# Calculated density and lattice parameter a for crystals of space group I-4m2 that contain selenium

Here we look at 10 crystals of space group I-4m2 that contain selenium. Their density and lattice parameter a were calculated with SevenNet-l3i5, using SevenNet, and are given in the table. The mean atomic mass in the table is not a calculated result, since it follows directly from the formula.

| crystal | density (g/cm³) | a (Å) | mean atomic mass (u) |
|---|---|---|---|
| Zn4CdSe5 | 5.143 | 4.1150 | 76.9 |
| ZnCd2Se3 | 5.261 | 4.2629 | 87.9 |
| Zn3Te2Se | 5.334 | 4.2784 | 88.4 |
| Zn5Te4Se | 5.372 | 4.3163 | 91.6 |
| GaGeBiSe4 | 6.207 | 5.7182 | 95.3 |
| CdPbSeS | 7.019 | 5.9486 | 107.7 |
| AgSbTeSe | 6.854 | 5.9927 | 109.1 |
| Cd5Te4Se | 5.460 | 4.6294 | 115.1 |
| ZnHg2Te2Se | 6.863 | 4.5009 | 133.5 |
| Hg5Te4Se | 7.410 | 4.6636 | 159.2 |

When we compare the density with the lattice parameter a, we see that a higher density usually comes with a larger lattice parameter a. One case that goes against this is Hg5Te4Se compared with AgSbTeSe. With a density of 7.410 g/cm³ against 6.854 g/cm³, Hg5Te4Se has the higher density, but its lattice parameter a of 4.6636 Å is smaller than the 5.9927 Å of AgSbTeSe.

On average, the lattice parameter a is 4.2947 Å for the 5 crystals that contain zinc and 5.3905 Å for the rest. Looking at the lattice parameter a, the two ends are AgSbTeSe (5.9927 Å) and Zn4CdSe5 (4.1150 Å). Although AgSbTeSe and ZnHg2Te2Se are very close in density, at 6.854 g/cm³ and 6.863 g/cm³, their lattice parameters a of 5.9927 Å and 4.5009 Å are far apart.